Below are the outward shift of the neighbours and maximum gap near the Fermi level for 6 point defects in crystals that contain selenium. All values were calculated with PBE+D3(BJ) using SIESTA.

```
crystal      crystal structure                                                    defect  mean outward shift of neighbours (Å)  max. gap near the Fermi level (eV)
Bi3SbTe4Se2                R3m                Se vacancy (site 2 of 2), cell of 29 atoms                                -0.179                               0.255
Sn2Se3S                   P3m1          S-on-Se antisite (site 1 of 3), cell of 24 atoms                                -0.024                               0.406
Cd5HgSeS5                 P3m1                Cd vacancy (site 1 of 5), cell of 35 atoms                                -0.214                               0.810
GeAsSe                       –  Se-on-Ge antisite (site 1 of 2), sheet, cell of 24 atoms                                 0.115                               0.860
Mg3HgSeS3                   Pm                              Hg vacancy, cell of 31 atoms                                -0.445                               1.134
Zn3SeS2                 C222_1          Se-on-S antisite (site 2 of 2), cell of 24 atoms                                 0.087                               1.944
```

The Se-on-Ge antisite in GeAsSe has the largest outward shift of the neighbours in the table, 0.115 Å, and the Hg vacancy in Mg3HgSeS3 the smallest, -0.445 Å. No clear connection between outward shift of the neighbours and maximum gap near the Fermi level appears among the crystals listed.